**Table of surface energy, band gap, ionisation energy and electron affinity for films that contain mercury**

For this exercise we computed the surface energy, band gap, ionisation energy and electron affinity of 8 films that contain mercury with PBE, using CP2K, and collected the results in the following table.

| crystal | crystal structure | film | surface energy (J/m²) | band gap (eV) | ionisation energy (eV) | electron affinity (eV) |
|---|---|---|---|---|---|---|
| ZnHg2Te3(010) | Imm2 | 13.7 Å | 0.1 | 0.70 | 5.00 | 4.31 |
| CdHg4S5(100) | I-4m2 | 8.5 Å | 0.2 | 0.89 | 5.71 | 4.82 |
| CdHgSeS(11-20) | R3m | 8.6 Å | 0.2 | 1.12 | 5.61 | 4.49 |
| ZnHgSe2(10-10) | P6_3mc | 3.7 Å | 0.2 | 1.19 | 5.44 | 4.25 |
| CdHgS2(11-20) | R3m | 6.3 Å | 0.3 | 1.31 | 5.75 | 4.43 |
| Cd2HgTe2Se(100) | I-4m2 | 4.6 Å | 0.1 | 1.56 | 5.29 | 3.73 |
| CdHgTeS(11-20) | R3m | 4.5 Å | 0.1 | 1.61 | 5.53 | 3.92 |
| ZnHgS2(11-20) | P3m1 | 5.9 Å | 0.2 | 1.83 | 5.92 | 4.09 |

On the whole, the electron affinity falls as the band gap rises: where the band gap is larger, the electron affinity is usually smaller. Contrary to this tendency, CdHgSeS(11-20) has a larger band gap than ZnHg2Te3(010) (1.12 eV against 0.70 eV), while its electron affinity is larger (4.49 eV against 4.31 eV). Of all the crystals here, ZnHgS2(11-20) has the largest band gap (1.83 eV), while ZnHg2Te3(010) has the smallest (0.70 eV).